Crystals of space group P4/mmm: density of states near the Fermi level, formation energy and density

This section reports density of states near the Fermi level, formation energy and density of 13 crystals of space group P4/mmm, computed with PBE in VASP 6.6.1.

```
crystal,DOS within 0.2 eV of the Fermi level (states/eV per atom),formation energy (eV/atom),density (g/cm³)
ZrSiN2,0.414,-0.5335,5.329
YCoGe5,0.591,-0.2396,6.693
YTiSO2,0.335,-2.3861,4.552
AuHF2,0.210,-0.5422,6.234
BaGa4Au3,0.426,-0.4730,9.359
InAg2Au,0.295,-0.0934,11.525
MgFeCo2,0.854,0.0319,6.506
SrCuO2,0.188,-1.7265,5.566
Al2Cu,0.310,-0.0312,3.978
MoTeS6,0.646,0.4614,2.885
MnFe2Co3,1.364,0.0576,8.700
TiMnPb2O6,0.157,-1.8499,8.435
In2TeS,0.488,-0.0914,6.319
```

- In this table the density of states near the Fermi level is highest for MnFe2Co3 and lowest for TiMnPb2O6, with values of 1.364 states/eV per atom and 0.157 states/eV per atom.
- There is a tendency for the density of states near the Fermi level to be higher in crystals whose formation energy is higher, with some exceptions.
- A counterexample is AuHF2 against YTiSO2: its formation energy is higher (-0.5422 eV/atom against -2.3861 eV/atom), but its density of states near the Fermi level of 0.210 states/eV per atom is lower than the 0.335 states/eV per atom of YTiSO2.
- Averaged over the 3 crystals that contain cobalt, the density of states near the Fermi level is 0.936 states/eV per atom, against 0.347 states/eV per atom for the remaining crystals.